Using LDA in Quantum ESPRESSO, we computed the band gap, mean nearest-neighbour distance and minimum optical phonon frequency of 18 crystals that contain hydrogen. The table summarizes what came out.

```
crystal,structure,band gap (eV),mean nearest-neighbour distance (Å),min. optical phonon at Γ (cm⁻¹)
H4NF,P6_3mc,6.0,1.152,57
CaHF,half-Heusler,4.4,2.296,281
SrHF,half-Heusler,4.2,2.458,236
LiHO,P4/nmm,4.2,1.292,259
MgHF,half-Heusler,4.1,2.078,292
BaHF,half-Heusler,3.4,2.642,197
BeH2,rutile,3.3,1.553,249
CsSrH3,cubic perovskite,2.3,2.556,69
LaAlH6,R-3m,2.3,1.807,-236
TiH2,fluorite,0.0,1.881,1191
HfH2,fluorite,0.0,2.012,1138
TiH2,I4/mmm,0.0,1.881,1175
VH2,fluorite,0.0,1.790,1237
NbH2,fluorite,0.0,1.946,1136
ScH2,fluorite,0.0,2.028,1052
LaH2,fluorite,0.0,2.407,858
SrIn2H2,P-3m1,0.0,2.047,89
CaH2,fluorite,0.0,2.294,730
```

Of the crystals listed, BaHF has the largest mean nearest-neighbour distance (2.642 Å) and H4NF has the smallest mean nearest-neighbour distance (1.152 Å). No clear trend links mean nearest-neighbour distance to minimum optical phonon frequency in this set of crystals. HfH2 and SrIn2H2 have nearly the same mean nearest-neighbour distance (2.012 Å and 2.047 Å), but clearly different minimum optical phonon frequency: 1138 cm⁻¹ against 89 cm⁻¹. The series MgHF 2.078 Å, CaHF 2.296 Å, SrHF 2.458 Å, BaHF 2.642 Å replaces a single element by the next one down its group, and each replacement raises the mean nearest-neighbour distance. As a rule, LDA underestimates band gaps compared with measurement. Check the table for negative phonon frequencies before using a structure. A negative value stands for an imaginary frequency, and so the structure is not stable in this form.